Table of Debye temperature, elastic constant C12, density and minimum optical phonon frequency for a set of crystals that contain sulfur

The table below lists the Debye temperature, elastic constant C12, density and minimum optical phonon frequency of 19 crystals that contain sulfur, all calculated with PET-OMAD-S in UPET 0.3.1.

```
crystal              elastic Debye temperature (K)  C12 (GPa)  density (g/cm³)  min. optical phonon at Γ (cm⁻¹)
AlInS3 (R-3)                                   369         68            4.067                               73
PdSbS (P2_13)                                  279         68            7.382                               67
CuInS2 (I-42d)                                 262         64            4.847                               65
MgGeS3 (R-3)                                   385         61            3.421                              102
Zn2BeS3 (P3m1)                                 415         54            3.725                               65
Zn2Hg2SeS3 (P3m1)                              213         46            6.409                               21
GaIn2S3 (P-3m1)                                239         45            5.247                               59
Zn3CdSe3S (R3m)                                255         45            5.237                               56
Zn4CdSe4S (R3m)                                257         43            5.260                               31
MgCd2TeS2 (P3m1)                               202         40            4.513                               34
MgHg3Te2S2 (P3m1)                              154         40            6.760                               16
Cd7Se2S5 (I-4m2)                               199         37            5.107                               29
Hg5SeS4 (I-4m2)                                151         36            7.731                               16
Na2Mg3P2S (P4/mmm)                             442         35            2.349                               95
Hg5Se2S3 (I-4m2)                               148         34            7.824                               12
Ga4CdBi4S (R3m)                                166         31            6.907                               19
Cd2TeS (P-4m2)                                 177         29            5.466                               40
GeSnSeS (R3m)                                  253         27            5.509                               69
Li2S (antifluorite)                            571         17            1.690                              331
```

The Debye temperature spans from 148 K for Hg5Se2S3 up to 571 K for Li2S. There is a general tendency for a higher Debye temperature to come with a higher minimum optical phonon frequency, with some exceptions. Compare GaIn2S3 with Zn4CdSe4S: the minimum optical phonon frequency is higher for GaIn2S3 (59 cm⁻¹ against 31 cm⁻¹), while the Debye temperature is lower (239 K against 257 K).